**Band gap, mean nearest-neighbour distance and maximum atomic spin moment of crystals of space group R3m that contain oxygen**

The band gap, mean nearest-neighbour distance and maximum atomic spin moment shown for these 13 crystals of space group R3m that contain oxygen are calculated values, obtained with PBEsol in VASP 6.6.1.

| crystal | band gap (eV) | mean nearest-neighbour distance (Å) | max. spin moment of an atom (μB) |
|---|---|---|---|
| AlFeAs2O6 | 0.6 | 1.85 | 3.974 |
| EuO | 0.2 | 2.33 | 6.489 |
| Li2Mn3CuO8 | 0.0 | 1.89 | 2.640 |
| VMnPb3O8 | 0.8 | 1.87 | 1.562 |
| CdFeSO | 0.0 | 2.30 | 3.261 |
| LiMg2Mn3O8 | 0.0 | 1.92 | 2.493 |
| Ba3VMnO8 | 1.1 | 1.92 | 1.575 |
| GaInCuO4 | 0.0 | 1.97 | 0.615 |
| Na2Ta3MnO8 | 0.0 | 2.05 | 4.082 |
| CoHgO2 | 0.0 | 1.92 | 0.595 |
| LiMgMn3ZnO8 | 0.0 | 1.92 | 2.487 |
| ScGaCuO4 | 0.0 | 1.96 | 0.513 |
| NdH3C3O6 | 0.0 | 1.29 | 2.823 |

At the top stands EuO, whose mean nearest-neighbour distance of 2.33 Å is the largest in the table. At the other end lies NdH3C3O6, at 1.29 Å. As far as this table goes, band gap and mean nearest-neighbour distance appear unrelated.

These results say nothing about whether each crystal can be made. Some of them have so far existed only on paper.